### Point defects in crystals that contain phosphorus: calculated outward shift of the neighbours, maximum shift of a host atom and defect formation energy

For 12 point defects in crystals that contain phosphorus, the table gives the outward shift of the neighbours, maximum shift of a host atom and defect formation energy as we calculate them with PET-OMAD-S, using UPET.

\begin{tabular}{lrrrrr}
\hline
crystal & crystal structure & defect & mean outward shift of neighbours (Å) & max. shift of a host atom (Å) & defect formation energy (eV) \\
\hline
Ga4Sb3P & P-43m & Sb vacancy, cell of 31 atoms & -0.36 & 0.937 & 2.4 \\
AlGa2As2P & I-4m2 & Al vacancy, cell of 29 atoms & -0.31 & 0.316 & 3.5 \\
In2AsP & P-4m2 & P vacancy, cell of 31 atoms & -0.24 & 0.249 & 2.2 \\
GaIn3P4 & Amm2 & P vacancy (next to 1 Ga and 3 In), cell of 31 atoms & -0.13 & 0.552 & 2.1 \\
AlGaInSb2P & C222\_1 & P vacancy, cell of 23 atoms & -0.13 & 0.852 & 2.5 \\
TaNbP2 & Cm & Nb vacancy (site 1 of 2), cell of 23 atoms & -0.03 & 0.069 & 3.8 \\
Al2In2As3P & Fmm2 & P vacancy, cell of 39 atoms & -0.03 & 0.513 & 2.6 \\
TaNbWP3 & P3m1 & Nb-on-Ta antisite, cell of 24 atoms & 0.00 & 0.003 & -0.2 \\
TaNbP4 & Cm & Nb-on-Ta antisite, cell of 36 atoms & 0.00 & 0.006 & 0.0 \\
NbPS & Immm & S-on-P antisite, cell of 30 atoms & 0.03 & 0.110 & 0.2 \\
GaTlAsP & R3m & As-on-Ga antisite, cell of 28 atoms & 0.07 & 0.119 & 1.6 \\
AlGaInP3 & P3m1 & Ga-on-P antisite (next to 1 Al and 3 Ga), cell of 24 atoms & 0.07 & 0.111 & 2.5 \\
\hline
\end{tabular}

The maximum shift of a host atom is largest for the Sb vacancy in Ga4Sb3P, at 0.937 Å, and smallest for the Nb-on-Ta antisite in TaNbWP3, at 0.003 Å. Crystals with a larger maximum shift of a host atom mostly have a smaller outward shift of the neighbours. The As-on-Ga antisite in GaTlAsP and the Nb vacancy in TaNbP2 go against this tendency: the As-on-Ga antisite in GaTlAsP has the larger maximum shift of a host atom (0.119 Å against 0.069 Å), yet its outward shift of the neighbours is larger, 0.07 Å against -0.03 Å. The comparison of the Ga-on-P antisite in AlGaInP3 with the Nb-on-Ta antisite in TaNbWP3 gives a further exception. Although the Ga-on-P antisite in AlGaInP3 has the larger maximum shift of a host atom, with 0.111 Å against 0.003 Å, its outward shift of the neighbours (0.07 Å) is larger than the value for the Nb-on-Ta antisite in TaNbWP3 (0.00 Å). Averaged over the 4 crystals that contain niobium, the maximum shift of a host atom is 0.047 Å, against 0.456 Å for the remaining crystals. The report treats neutral defects and gives their energies for atom exchange with the pure elements.